The table below lists the electron affinity, band gap and ionisation energy of 12 films that contain oxygen, all calculated with HSE06@PBE in GPAW. Before these calculations, all structures were relaxed with PBE.

| crystal | crystal structure | film | electron affinity (eV) | band gap (eV) | ionisation energy (eV) |
|---|---|---|---|---|---|
| LaLuO3(11-20) | P3m1 | 7.5 Å | 1.127 | 4.355 | 5.5 |
| Li2O(110) | antifluorite | 13.1 Å | 1.294 | 4.860 | 6.2 |
| Y2O3(11-20) | P-3m1 | 5.5 Å | 1.455 | 3.645 | 5.1 |
| MgGeO3(0001) | R-3 | 9.3 Å | 1.824 | 5.339 | 7.2 |
| TaNO(010) | P2_1/c | 5.1 Å | 2.317 | 1.795 | 4.1 |
| Al2O3(11-20) | R3m | 6.1 Å | 2.389 | 5.650 | 8.0 |
| MgO(110) | zinc blende | 9.8 Å | 2.465 | 4.441 | 6.9 |
| HfAl2CdO6(11-20) | P-3m1 | 5.1 Å | 2.973 | 3.985 | 7.0 |
| Si2SO3(100) | – | 8 Å, S at the surface | 3.271 | 1.688 | 5.0 |
| SiGeN2O(001) | P2_1 | 9.7 Å | 3.461 | 3.959 | 7.4 |
| HfGeO4(001) | I4_1/a | 7.9 Å | 3.670 | 5.184 | 8.9 |
| Ga2O3(0001) | R-3c | 6.8 Å | 3.886 | 4.518 | 8.4 |

Ionisation energy and band gap broadly go together here: a higher ionisation energy usually comes with a larger band gap. Compare SiGeN2O(001) and Li2O(110). Although SiGeN2O(001) has the higher ionisation energy (7.4 eV, with 6.2 eV for Li2O(110)), its band gap is smaller, at 3.959 eV against 4.860 eV. The same happens with Ga2O3(0001) and MgGeO3(0001). With 8.4 eV for Ga2O3(0001) against 7.2 eV for MgGeO3(0001), Ga2O3(0001) has the higher ionisation energy, and still its band gap (4.518 eV) is smaller than that of MgGeO3(0001) (5.339 eV). Mean ionisation energy: 7.8 eV for the 3 crystals that contain germanium, 6.2 eV for all the others.